Values of density of states near the Fermi level and net spin moment per atom are given for 12 crystals that contain oxygen. They were obtained from WC calculations run in SIESTA 5.4.2. All calculations use structures previously relaxed with PBEsol. Unlike the other columns, the mean atomic mass requires no calculation beyond the formula.

```
crystal	structure	DOS within 0.2 eV of the Fermi level (states/eV per atom)	net moment per atom (μB)	mean atomic mass (u)
VO2	rutile	0.5	0.33	28
YInFe2O6	R32	0.5	0.60	41
LaFe2RuO6	R3	0.5	0.10	45
La2AlFeO6	P4/mmm	0.3	0.23	46
BaFeO3	P6_3/mmc	0.3	0.40	48
Ba2TiRuO6	P4/mmm	0.4	0.08	52
La2NiSnO6	P4/mmm	0.1	0.06	55
Ba2CaOsO6	Fm-3m	0.5	0.15	60
La2MoN2O2	P-6m2	0.3	0.14	62
LaCrAsO	P4/nmm	0.3	0.60	70
CuWPb2O6	Fm-3m	0.4	0.00	76
FeHgPb2O4	P4/mmm	0.3	0.39	92
```

Sorting by net spin moment per atom does not bring the values of mean atomic mass into any recognizable order.